Below you'll find work function and maximum atomic spin moment for 13 films with (100) faces. These are calculated values. I used VASP 6.6.1 with PBEsol.

| crystal | crystal structure | film | work function (eV) | max. spin moment of an atom (μB) |
|---|---|---|---|---|
| Sc2InFeNi(100) | – | 7 Å, Fe at the surface | 3.47 | 2.156 |
| PaPbSb(100) | – | 9 Å, Pb at the surface | 3.89 | 0.847 |
| Sr2NbRuO6(100) | I4/m | 11.1 Å | 4.04 | 0.863 |
| CeAgSb2(100) | P4/nmm | 4.4 Å | 4.12 | 0.834 |
| FeCo8(100) | I4/mmm | 14.8 Å | 4.49 | 2.528 |
| MnFe3Ni(100) | – | 12 Å, Mn at the surface | 4.51 | 2.579 |
| Ni2Ag3(100) | C2/m | 3.8 Å | 4.55 | 0.492 |
| AlCoPt(100) | I4mm | 4.1 Å | 4.55 | 1.790 |
| Fe2Co4Ni(100) | C2/m | 14.9 Å | 4.59 | 2.642 |
| VNi3Rh5(100) | – | 8 Å, Ni at the surface | 4.60 | 0.301 |
| FeNi(100) | C2 | 4.0 Å | 5.01 | 2.816 |
| HfVO4(100) | P2_1 | 14.4 Å | 5.15 | 1.294 |
| NiCu(100) | C2/m | 8.1 Å | 5.17 | 0.296 |

FeNi(100) has the largest maximum atomic spin moment, at 2.816 μB. NiCu(100) has the smallest, at 0.296 μB. I see no clear link between maximum atomic spin moment and work function in this table. Of these crystals, 5 contain iron. Their mean maximum atomic spin moment is 2.544 μB, against 0.840 μB for the rest.